Mean nearest-neighbour distance, band gap and ionisation energy of sheets that contain sulfur

This table gives calculated mean nearest-neighbour distance, band gap and ionisation energy for 7 sheets that contain sulfur. The calculations used PBE+D3(BJ) and were run in VASP.

```
crystal                        form  mean nearest-neighbour distance (Å)  band gap (eV)  ionisation energy (eV)
In2S3            parallel, S over S                               2.5829            1.0                   6.822
ZrS2         turned 180°, S over Zr                               2.5596            1.0                   6.388
ZrHf2SeS5              single layer                               2.5531            0.9                   6.059
Au2WS4                     3 layers                               2.3277            0.8                   5.070
Zr2Hf2Se3S5            single layer                               2.5760            0.6                   5.854
GeSnSe2S2                  3 layers                               2.5256            0.2                   5.709
MoTeS                      4 layers                               2.5164            0.0                   5.104
```

Crystals with a larger band gap tend to have a higher ionisation energy as well. Compare Au2WS4 and GeSnSe2S2. The band gap is 0.8 eV for Au2WS4 and 0.2 eV for GeSnSe2S2, so Au2WS4 has the larger band gap. Still, its ionisation energy of 5.070 eV is lower than the 5.709 eV of GeSnSe2S2. Crystals that contain zirconium (3 of them) average 0.8 eV in band gap, against 0.5 eV for the remainder.